# Minimum direct gaps, crystals of space group P4/nbm

Minimum direct gaps of 6 crystals of space group P4/nbm, from PBEsol calculations in GPAW 26.7.0. Mean atomic mass comes from the formula alone.

<table>
<tr><th>crystal</th><th>mean atomic mass (u)</th><th>minimum direct gap (eV)</th></tr>
<tr><td>SrAlGaSe4</td><td>71</td><td>1.962</td></tr>
<tr><td>BiVO4</td><td>54</td><td>1.304</td></tr>
<tr><td>HfGeO4</td><td>53</td><td>3.825</td></tr>
<tr><td>HfTiO4</td><td>48</td><td>3.028</td></tr>
<tr><td>HfSiO4</td><td>45</td><td>4.006</td></tr>
<tr><td>ZrGeO4</td><td>38</td><td>3.596</td></tr>
</table>

Where mean atomic mass is higher, minimum direct gap is mostly smaller. For SrAlGaSe4 the mean atomic mass is higher than for BiVO4 (71 u, 54 u), but the minimum direct gap is larger (1.962 eV, 1.304 eV).